Below are the minimum direct gap and mean nearest-neighbour distance for 8 crystals of three elements, calculated with r2SCAN+rVV10 as implemented in the unnamed plane-wave code.

| crystal | structure | minimum direct gap (eV) | mean nearest-neighbour distance (Å) |
|---|---|---|---|
| GeSb2Te4 | R-3m | 0.36 | 2.99 |
| Li2SnN2 | P-3m1 | 2.82 | 2.09 |
| YTaO4 | C2/c | 4.79 | 1.96 |
| In2SeS | Cm | 1.03 | 2.55 |
| SrMoO4 | I4_1/a | 4.14 | 1.91 |
| ZnPbO3 | R-3 | 0.36 | 2.06 |
| HfBrN | Pmmn | 2.51 | 2.33 |
| Bi2SO2 | Pnnm | 1.55 | 2.40 |

Despite a very similar mean nearest-neighbour distance, 2.09 Å and 2.06 Å, the minimum direct gap of Li2SnN2 (2.82 eV) is clearly different from that of ZnPbO3 (0.36 eV). There is a general tendency for the minimum direct gap to be smaller where the mean nearest-neighbour distance is larger, with some exceptions. One pair that goes against the trend is Bi2SO2 and ZnPbO3. The mean nearest-neighbour distance is 2.40 Å for Bi2SO2 and 2.06 Å for ZnPbO3, while the minimum direct gap is 1.55 eV and 0.36 eV, so the minimum direct gap of Bi2SO2 is larger despite its larger mean nearest-neighbour distance.